# Computed minimum optical phonon frequency, maximum zone-centre phonon frequency without LO shift and mean nearest-neighbour distance of crystals that contain tungsten

We calculated minimum optical phonon frequency, maximum zone-centre phonon frequency without LO shift and mean nearest-neighbour distance for 15 crystals that contain tungsten. The runs used SevenNet-l3i5 in SevenNet. Results are in the table.

```
crystal            min. optical phonon at Γ (cm⁻¹)  max. phonon at Γ, no LO shift (cm⁻¹)  mean nearest-neighbour distance (Å)
Al5GaWO12 (P1)                                 154                                846.89                                1.900
TaWMo2 (F-43m)                                 127                                159.69                                2.777
TaAlWMo (F-43m)                                115                                285.45                                2.748
RuWSi3Ge (P4mm)                                104                                539.83                                2.628
Ru3WO8 (Immm)                                   97                                733.05                                1.947
HfWO4 (Pc)                                      87                                737.39                                2.076
V2W3C2N3 (Pm)                                   86                                715.97                                2.141
TaWC2 (P-3m1)                                   65                                516.20                                2.249
Co3Ru3WMo (Pm)                                  56                                258.68                                2.568
CoPt2W2Si4 (P3m1)                               56                                438.71                                2.427
WSiC2 (Pm)                                      44                                902.70                                1.913
WN (wurtzite)                                   37                                701.45                                2.005
Zn6WO8 (Fm-3m)                                  26                                613.53                                2.137
WMoO6 (P4/n)                                   −87                                975.00                                1.847
Ba3W2O8 (R-3m)                                −173                                840.14                                2.078
```

The trend is negative. Crystals whose maximum zone-centre phonon frequency without LO shift is higher usually show a smaller mean nearest-neighbour distance. The trend fails for RuWSi3Ge and CoPt2W2Si4. Of the two, RuWSi3Ge has the higher maximum zone-centre phonon frequency without LO shift, at 539.83 cm⁻¹ against 438.71 cm⁻¹. Yet its mean nearest-neighbour distance of 2.628 Å is larger than the 2.427 Å of CoPt2W2Si4.

The same kind of exception occurs for Ba3W2O8 and Ru3WO8. Ba3W2O8 has the higher maximum zone-centre phonon frequency without LO shift, 840.14 cm⁻¹ compared with 733.05 cm⁻¹. Its mean nearest-neighbour distance, however, is larger, 2.078 Å compared with 1.947 Å. The mean nearest-neighbour distance ranges from 1.847 Å for WMoO6 to 2.777 Å for TaWMo2. Where the table shows a negative frequency, the mode is imaginary. The structure is then not stable as it stands.